The table below gives the bulk modulus, transverse speed of sound and maximum zone-centre phonon frequency without LO shift of 8 crystals of space group P4/mmm. All values were calculated with PBE in VASP.

| crystal | bulk modulus (GPa) | transverse speed of sound (km/s) | max. phonon at Γ, no LO shift (cm⁻¹) |
|---|---|---|---|
| KTlI2 | 14 | 1.081 | 93 |
| Cd2SeS | 66 | 2.212 | 184 |
| CuSnPF | 67 | 2.520 | 365 |
| TiPbSeO2 | 104 | 2.756 | 356 |
| Al5Ni3Cu2 | 143 | 3.407 | 346 |
| Zr2CuOs | 154 | 2.383 | 239 |
| NiRuSi4 | 156 | 2.902 | 382 |
| Pt2SiGe | 163 | 1.066 | 167 |

There is a tendency for the transverse speed of sound to be higher when the maximum zone-centre phonon frequency without LO shift is higher. Compare CuSnPF with Al5Ni3Cu2. The maximum zone-centre phonon frequency without LO shift of CuSnPF is higher (365 cm⁻¹ against 346 cm⁻¹), while its transverse speed of sound is lower (2.520 km/s against 3.407 km/s), contrary to the tendency. The maximum zone-centre phonon frequency without LO shift ranges from 93 cm⁻¹ for KTlI2 to 382 cm⁻¹ for NiRuSi4.